**Data brief: Poisson's ratio, transverse speed of sound and longitudinal speed of sound of crystals of space group Pm**

Below are 14 crystals of space group Pm with their Poisson's ratio, transverse speed of sound and longitudinal speed of sound. All values were calculated with MACE-MPA-0 using MACE 0.3.16.

```
crystal        Poisson's ratio  transverse speed of sound (km/s)  longitudinal speed of sound (km/s)
Fe3Co2Ni6Pt              0.305                             2.948                                5.57
Fe3CoNi6Pt2              0.306                             2.819                                5.33
Ni3PdSi4                 0.308                             3.294                                6.26
NiPdIr2Si4               0.309                             2.781                                5.30
CoPd2PtSi4               0.319                             2.835                                5.50
Ni2PtRuSi2Ge2            0.329                             2.638                                5.23
Si3Ge2PbN8               0.329                             3.157                                6.25
ZnCd2HgTe4               0.331                             1.532                                3.05
TiNiPt2Si4               0.337                             2.561                                5.17
ZrHfTiNbO8               0.349                             2.644                                5.49
MgCdSn2O4                0.355                             1.680                                3.55
Mg4CdPdAs4               0.389                             1.663                                3.90
Mg3Hg5O8                 0.397                             1.555                                3.76
In4Au4Sn3Sb              0.397                             1.201                                2.91
```

The longitudinal speed of sound of Ni3PdSi4 is the highest in the table, at 6.26 km/s, and that of In4Au4Sn3Sb the lowest, at 2.91 km/s. Where the transverse speed of sound is higher, the longitudinal speed of sound is mostly higher too.

Compare Fe3CoNi6Pt2 with ZrHfTiNbO8: the transverse speed of sound is 2.819 km/s against 2.644 km/s, so higher for Fe3CoNi6Pt2, while the longitudinal speed of sound of Fe3CoNi6Pt2 is lower, 5.33 km/s against 5.49 km/s. Of the entries, 3 contain cadmium. Their mean longitudinal speed of sound is 3.50 km/s, compared with 5.16 km/s for the others.